Calculated minimum direct gap, electron affinity, surface energy and ionisation energy for films that contain silver

This table holds minimum direct gap, electron affinity, surface energy and ionisation energy for 11 films that contain silver. The values come from PBEsol calculations in GPAW.

```
crystal           crystal structure    film  minimum direct gap (eV)  electron affinity (eV)  surface energy (J/m²)  ionisation energy (eV)
AgBiO2(010)                    C2/m   5.3 Å                    1.300                     3.5                  0.483                    4.82
CaGaAgSb2(11-20)               P3m1   4.5 Å                    1.192                     3.6                  0.436                    4.63
AlAgSe2(110)                  I-42d   4.2 Å                    2.858                     3.6                  0.343                    6.14
RbHfAgTe3(010)               P2_1/m   4.2 Å                    1.441                     3.8                  0.269                    5.23
TaNbAg2O6(11-20)                R-3  10.9 Å                    1.762                     3.9                  0.759                    5.66
InCdAgSe3(010)                   Cm   4.3 Å                    1.362                     4.0                  0.285                    5.40
TaAgO3(11-20)                  R-3c   8.2 Å                    1.856                     4.1                  1.134                    5.88
CuAgBrCl(11-20)                P3m1   6.0 Å                    1.516                     4.1                  0.041                    5.61
AgBiSCl2(100)                  Cmcm   8.0 Å                    1.575                     4.3                  0.271                    5.91
AgIO4(100)                    I-42m   7.8 Å                    0.378                     6.2                  0.121                    6.56
Ag2O3(010)                     Fdd2  12.8 Å                    0.351                     6.4                  1.169                    6.61
```

The ionisation energy tends to be higher where the electron affinity is larger. Compare CuAgBrCl(11-20) and AlAgSe2(110): the electron affinity is 4.1 eV against 3.6 eV, the ionisation energy 5.61 eV against 6.14 eV, so CuAgBrCl(11-20) combines a larger electron affinity with an ionisation energy that is lower. Ag2O3(010) has the highest ionisation energy in the table (6.61 eV), and CaGaAgSb2(11-20) has the lowest (4.63 eV).